**Change in volume per atom, distance to the site's neighbours and density of states near the Fermi level for a set of point defects in crystals that contain niobium**

So far, 17 point defects in crystals that contain niobium have been calculated with rev-vdW-DF2 in VASP, and their change in volume per atom, distance to the site's neighbours and density of states near the Fermi level are listed in the table.

```
crystal    crystal structure                      defect  change in volume (%)  mean distance to neighbours (Å)  DOS within 0.4 eV of the Fermi level (states/eV per atom)
NbMnBr6                P-31m                     16.7% S                 -1.20                             2.34                                                      0.269
NbReW2S8                Pmm2  Mo-doped, cell of 24 atoms                 -0.15                             2.42                                                      0.366
NbW3Se8                 Pmm2                     12.5% P                 -1.80                             2.42                                                      0.492
NbFeSe4                P-6m2  Ni-doped, cell of 24 atoms                  0.15                             2.42                                                      0.703
NbWSe4                 P-6m2  Cl-doped, cell of 24 atoms                 -2.09                             2.50                                                      0.424
Nb2Al3Cu            P6_3/mmc                      25% Pd                  0.83                             2.52                                                      0.388
NbMo3Se8               P-6m2  As-doped, cell of 36 atoms                 -0.74                             2.55                                                      0.369
NbWSe3S                 P3m1                    16.7% As                 -0.81                             2.57                                                      0.611
NbMoSe4                P-6m2  Ta-doped, cell of 24 atoms                  0.04                             2.59                                                      0.390
NbWTe3S                 P3m1  As-doped, cell of 24 atoms                 -1.75                             2.60                                                      0.525
NbSnS4                  P3m1  In-doped, cell of 24 atoms                  3.45                             2.62                                                      0.245
NbS2                     R3m                    8.33% Sb                  1.85                             2.64                                                      0.543
Nb2WMoS8                Pmm2                    12.5% Bi                  1.93                             2.70                                                      0.412
NbWTe4                 P-6m2                     6.25% I                 -0.37                             2.77                                                      0.487
NbW3SeS7                P3m1   I-doped, cell of 48 atoms                  1.01                             2.81                                                      0.184
NbMoSe2S2               P3m1   I-doped, cell of 24 atoms                  2.18                             2.82                                                      0.317
NbW2MoSe8              P-6m2                      25% Bi                  3.29                             2.97                                                      0.325
```

Looking across the table, change in volume per atom and distance to the site's neighbours tend to rise together, although the trend is not strict. For Ni-doped NbFeSe4 and As-doped NbWTe3S, things go the other way: Ni-doped NbFeSe4 leads in change in volume per atom with 0.15 % against -1.75 %, but its distance to the site's neighbours is smaller, at 2.42 Å compared with 2.60 Å. One more exception appears for Nb2Al3Cu with 25% Pd and NbWTe4 with 6.25% I. Even though Nb2Al3Cu with 25% Pd has the larger change in volume per atom, 0.83 % versus -0.37 % for NbWTe4 with 6.25% I, the distance to the site's neighbours of Nb2Al3Cu with 25% Pd is smaller, with 2.52 Å versus 2.77 Å. Ranked by change in volume per atom, In-doped NbSnS4 stands at the top with 3.45 % and Cl-doped NbWSe4 at the bottom with -2.09 %.